## Maximum zone-centre phonon frequency without LO shift and transverse speed of sound across a set of crystals of two elements

We take 17 crystals of two elements and compare their maximum zone-centre phonon frequency without LO shift and transverse speed of sound, calculated with LDA using CP2K 2026.2.

```
crystal    structure  max. phonon at Γ, no LO shift (cm⁻¹)  transverse speed of sound (km/s)
TiC        rock salt                                553.76                              6.28
VN         rock salt                                407.15                              5.32
Si5Ge           P3m1                                511.42                              4.66
Si3Ge           P3m1                                500.26                              4.42
YAl3      Cu3Au type                                302.41                              4.23
Ni3Si     Cu3Au type                                348.77                              3.85
Si3Sn           R-3m                                508.10                              3.67
InN        rock salt                                278.35                              3.57
GaCo       CsCl type                                249.13                              2.81
Si3Sn5         P-43m                                341.65                              2.72
GaSb     zinc blende                                229.48                              2.45
ZnSe     zinc blende                                220.94                              2.39
CoGe2       fluorite                                222.70                              2.28
NiGe2       fluorite                                206.28                              2.14
ZnTe     zinc blende                                191.33                              2.12
CoGe       CsCl type                                178.33                              1.85
Y2Se3          P-3m1                                212.88                              1.73
```

Crystals with a higher transverse speed of sound tend to have a higher maximum zone-centre phonon frequency without LO shift as well, though not in every case. The trend fails for VN and Si3Sn. VN leads in transverse speed of sound, 5.32 km/s to 3.67 km/s, and yet its maximum zone-centre phonon frequency without LO shift of 407.15 cm⁻¹ is lower than the 508.10 cm⁻¹ of Si3Sn. The highest transverse speed of sound belongs to TiC, at 6.28 km/s, and the lowest transverse speed of sound to Y2Se3, at 1.73 km/s. For the 3 crystals that contain cobalt, the mean transverse speed of sound comes to 2.31 km/s. The others average 3.54 km/s.